For 11 films with (110) faces, the minimum direct gap and ionisation energy below were calculated with LDA in Quantum ESPRESSO. All calculations use structures relaxed earlier with PBEsol.

```
crystal            crystal structure                    film  minimum direct gap (eV)  ionisation energy (eV)
Ti3Sn3Se2S10(110)                  –  8 Å, Se at the surface                    0.508                     6.3
ScAlN2(110)                   P4/mmm                  12.9 Å                    1.134                     4.0
NaSi2N3(110)                  Cmc2_1                   9.5 Å                    3.330                     4.8
GeO2(110)                     rutile                  12.5 Å                    1.368                     8.2
NaHO(110)                     P2_1/m                   9.4 Å                    2.866                     4.5
NaBr(110)                  rock salt                  12.6 Å                    3.448                     6.2
HgS(110)                 zinc blende                  16.6 Å                    0.147                     5.7
LiI(110)                   rock salt                   8.4 Å                    3.583                     6.0
SiO2(110)                          –  12 Å, O at the surface                    3.892                     8.3
TiO2(110)                     rutile                  13.0 Å                    2.034                     7.7
CsCl(110)                  rock salt                   4.9 Å                    4.438                     5.9
```

The largest minimum direct gap belongs to CsCl(110), the smallest to HgS(110). Minimum direct gap and ionisation energy show no clear relation in this table.